# Computed minimum direct gaps for a set of crystals of space group R3m

For 12 crystals of space group R3m we collect here the minimum direct gaps, obtained from calculations with AM05 in Quantum ESPRESSO. The geometries used here come from an earlier relaxation with PBEsol. Only the mean atomic mass is not a calculated quantity here. It is determined by the chemical formula.

| crystal | minimum direct gap (eV) | mean atomic mass (u) |
|---|---|---|
| GaAlSb2 | 0.30 | 85.06 |
| Cd5Se4S | 0.55 | 91.00 |
| GaInP2 | 0.67 | 61.62 |
| AlInAsP | 0.76 | 61.92 |
| MgCd3Se2S2 | 0.87 | 72.95 |
| Ga5As2P3 | 1.09 | 59.14 |
| Y2ScGaN4 | 1.30 | 43.56 |
| CdZnS2 | 1.31 | 60.48 |
| Si9Ge | 1.36 | 32.54 |
| MgZnSe2 | 1.62 | 61.91 |
| K2TaNbO6 | 2.00 | 44.80 |
| MgGaInO4 | 2.25 | 38.98 |

On the whole, the minimum direct gap is smaller in crystals whose mean atomic mass is higher, although not in every case. The tendency breaks down for MgZnSe2 and Ga5As2P3: MgZnSe2 has the higher mean atomic mass of the two (61.91 u against 59.14 u), yet its minimum direct gap (1.62 eV) is larger than that of Ga5As2P3 (1.09 eV). Although AlInAsP and MgZnSe2 share nearly the same mean atomic mass (61.92 u versus 61.91 u), they differ clearly in minimum direct gap, at 0.76 eV and 1.62 eV.